Computed values for point defects in crystals that contain hafnium: density of states near the Fermi level and distance to the site's neighbours

Each row of the table is one of 11 point defects in crystals that contain hafnium. The density of states near the Fermi level and distance to the site's neighbours are given for each. The calculations used r2SCAN+SOC and were run in the unnamed code.

| crystal | crystal structure | defect | DOS within 0.4 eV of the Fermi level (states/eV per atom) | mean distance to neighbours (Å) |
|---|---|---|---|---|
| Hf2Ti5N7 | C2/m | Sn-doped, cell of 28 atoms | 0.37 | 2.19 |
| HfN | rock salt | Mg-doped, cell of 54 atoms | 0.26 | 2.23 |
| HfWN2 | P-6m2 | 25% Zr | 0.14 | 2.36 |
| HfC | rock salt | Bi-doped, cell of 32 atoms | 0.20 | 2.43 |
| HfB2 | P6/mmm | Mo-doped, cell of 24 atoms | 0.15 | 2.48 |
| HfTiSiC | Pm | Ga-doped, cell of 32 atoms | 0.39 | 2.61 |
| HfSi | Pnma | 25% Nb | 0.34 | 2.70 |
| Hf4Co7Ge6 | Im-3m | Ta-doped, cell of 34 atoms | 0.54 | 2.74 |
| HfTaNb2S8 | – | Te-doped, sheet, cell of 36 atoms | 0.37 | 2.80 |
| HfNi2Si2 | I4/mmm | Ta-doped, cell of 45 atoms | 0.51 | 2.94 |
| ZrHf3 | Pmm2 | 25% Nb | 0.91 | 3.13 |

Now compare distance to the site's neighbours and density of states near the Fermi level. Crystals with a larger distance to the site's neighbours mostly have a higher density of states near the Fermi level as well. This is a tendency, not a strict rule. Not every pair follows the trend. For Mo-doped HfB2 the distance to the site's neighbours is 2.48 Å and the density of states near the Fermi level is 0.15 states/eV per atom. For Sn-doped Hf2Ti5N7 they are 2.19 Å and 0.37 states/eV per atom. So Mo-doped HfB2 has the larger distance to the site's neighbours, but its density of states near the Fermi level is lower. Start with the extremes. ZrHf3 with 25% Nb has the largest distance to the site's neighbours in the table, at 3.13 Å. Sn-doped Hf2Ti5N7 has the smallest, at 2.19 Å.